## Table of crystals that contain silicon with mean nearest-neighbour distance and formation energy

Below are 13 crystals that contain silicon. The columns give their mean nearest-neighbour distance and formation energy. These values come from HSE06 calculations in the unnamed code.

```
crystal	structure	mean nearest-neighbour distance (Å)	formation energy (eV/atom)
HfTaSi	P4/nmm	2.72	-0.74
Zr3Mn3Ir3Si2Ge	Imm2	2.64	-0.36
Ti3Nb3SiGe2	P-62m	2.59	-0.72
W6Si2Ge	P-62m	2.56	0.13
Ti2V2SiGe	P4mm	2.54	-0.74
Ta2V2Si4As3P	I4mm	2.53	-0.58
PtSi2	fluorite	2.49	-0.51
Pt4SiGe	P4/mmm	2.47	-0.71
Mg2SiGeAs4	I-4	2.43	-0.38
Cd2SiSnP4	I-4	2.37	-0.22
Si3As4	P6_3/m	2.36	0.18
TiMoSiC3	P3m1	1.94	0.12
MgSiO3	Cmcm	1.84	-2.68
```

The largest mean nearest-neighbour distance belongs to HfTaSi, with 2.72 Å. The smallest belongs to MgSiO3, with 1.84 Å. In this table, the mean nearest-neighbour distance and the formation energy show no clear relation.